## Density of states near the Fermi level and maximum atomic spin moment for a set of point defects in crystals that contain nickel

The table lists the density of states near the Fermi level and maximum atomic spin moment of 6 point defects in crystals that contain nickel, calculated with WC in SIESTA. All crystal structures had first been relaxed with r2SCAN.

```
crystal    crystal structure                                     defect  DOS within 0.4 eV of the Fermi level (states/eV per atom)  max. spin moment of an atom (μB)
LiNiP2O7                  C2  O vacancy (site 3 of 4), cell of 32 atoms                                                       0.21                               1.6
LaNiO3                  R-3c                  Y-doped, cell of 40 atoms                                                       0.38                               0.4
Cr2NiO4               spinel           O interstitial, cell of 29 atoms                                                       0.45                               2.6
FeCo2NiB4               Amm2           N interstitial, cell of 25 atoms                                                       0.50                               1.0
FeNi3             Cu3Au type                 Ge-doped, cell of 32 atoms                                                       0.90                               2.9
FeCo4Ni4              I4/mmm                 Pd-doped, cell of 27 atoms                                                       1.09                               2.8
```

At 1.09 states/eV per atom, the density of states near the Fermi level of Pd-doped FeCo4Ni4 is the highest. At 0.21 states/eV per atom, that of the O vacancy in LiNiP2O7 is the lowest. As a tendency, the density of states near the Fermi level is higher where the maximum atomic spin moment is larger. An exception: the O vacancy in LiNiP2O7 has a larger maximum atomic spin moment than Y-doped LaNiO3 (1.6 μB against 0.4 μB), and still its density of states near the Fermi level of 0.21 states/eV per atom is lower than that of Y-doped LaNiO3, 0.38 states/eV per atom.